Calculated band gap, density, lattice parameter a and width of the top valence band of crystals of the 2H-MoS2 type

For each of 6 crystals of the 2H-MoS2 type, the table records the band gap, density, lattice parameter a and width of the top valence band as calculated with r2SCAN+rVV10 in the unnamed plane-wave code.

```
crystal	band gap (eV)	density (g/cm³)	a (Å)	top valence band width (eV)
HgI2	0.66	7.01	4.155	0.5
MoTe2	0.87	7.57	3.542	1.1
MoSe2	0.98	6.80	3.305	1.4
WSe2	1.12	9.16	3.300	1.6
MoS2	1.01	4.90	3.173	1.7
WS2	1.13	7.58	3.170	1.9
```

Without exception, the crystal placed first by lattice parameter a is placed last by width of the top valence band, and so on down the table. Descending a group in one element gives the series MoS2 3.173 Å, MoSe2 3.305 Å, MoTe2 3.542 Å, and the lattice parameter a rises at every step.